The table below lists the defect formation energy, maximum shift of a host atom and outward shift of the neighbours of 9 point defects in crystals that contain silver, which I calculated with PET-MAD-S 1.6 in UPET 0.3.1.

\begin{tabular}{lrrrrr}
\hline
crystal & crystal structure & defect & defect formation energy (eV) & max. shift of a host atom (Å) & mean outward shift of neighbours (Å) \\
\hline
Ta3Ag & Pm-3n & Ta-on-Ag antisite, cell of 32 atoms & -1.51 & 0.0 & -0.01 \\
Mg14AgSb & P-6m2 & Mg vacancy (next to 10 Mg and 2 Sb), cell of 31 atoms & 0.63 & 0.1 & -0.04 \\
CdAg & CsCl type & Cd vacancy, cell of 31 atoms & 0.82 & 0.1 & -0.11 \\
CaAg & Cmcm & Ag-on-Ca antisite, cell of 24 atoms & 0.60 & 0.2 & -0.11 \\
LiAgIr2O6 & R3 & Ag-on-Li antisite, cell of 40 atoms & 3.66 & 0.2 & 0.18 \\
BaAg4Sb2 & R-3m & Ag vacancy (10-fold site), cell of 27 atoms & 0.29 & 0.2 & -0.07 \\
AlCu3Ag3Sn & Pm & Sn vacancy, cell of 31 atoms & 1.12 & 0.4 & -0.10 \\
CaAg4Bi2 & R-3m & Ca-on-Bi antisite, cell of 28 atoms & 0.61 & 0.5 & 0.06 \\
AgBr & rock salt & Br vacancy, cell of 31 atoms & 0.56 & 0.9 & -0.86 \\
\hline
\end{tabular}

If there is a connection between maximum shift of a host atom and outward shift of the neighbours in these crystals, the table does not show it clearly. If we sort the table by outward shift of the neighbours, the Br vacancy in AgBr comes at one end with −0.86 Å and the Ag-on-Li antisite in LiAgIr2O6 at the other with 0.18 Å.

Every defect considered is neutral, and I measure its energy against the pure elements as the source and sink of atoms.